# Calculated band gap and ionisation energy for films that contain oxygen

For 9 films that contain oxygen, the table gives the band gap and ionisation energy. These values come from calculations with PBEsol, carried out in Quantum ESPRESSO.

| crystal | crystal structure | film | band gap (eV) | ionisation energy (eV) |
|---|---|---|---|---|
| Li2O(311) | antifluorite | 5.5 Å | 2.229 | 3.66 |
| Sr3Al2O6(101) | I4/mmm | 7.4 Å | 2.444 | 4.65 |
| Li3Al2GaO6(100) | C2/m | 8.7 Å | 2.449 | 5.08 |
| TiO2(001) | P4_2/mnm | 5.9 Å | 2.780 | 6.86 |
| Ta2O5(110) | Cmmm | 3.7 Å | 2.885 | 6.80 |
| Ba2CaB2O6(100) | C2/m | 8.4 Å | 3.079 | 4.21 |
| AlGaO3(100) | – | 12 Å, Al at the surface | 3.133 | 6.83 |
| ZrHfO4(010) | – | 10 Å, O at the surface | 3.439 | 7.10 |
| Al2O3(0001) | P3_121 | 5.5 Å | 3.501 | 6.89 |

There is a tendency here: where the ionisation energy is higher, the band gap is mostly larger as well. One exception is Li3Al2GaO6(100) compared with Ba2CaB2O6(100). Although the ionisation energy of Li3Al2GaO6(100) is higher, at 5.08 eV against 4.21 eV, its band gap of 2.449 eV is smaller than the 3.079 eV of Ba2CaB2O6(100). Of all the crystals listed, ZrHfO4(010) has the highest ionisation energy (7.10 eV) and Li2O(311) the lowest (3.66 eV). With ionisation energies of 6.86 eV and 6.89 eV, TiO2(001) and Al2O3(0001) are nearly level, whereas their band gaps of 2.780 eV and 3.501 eV are not.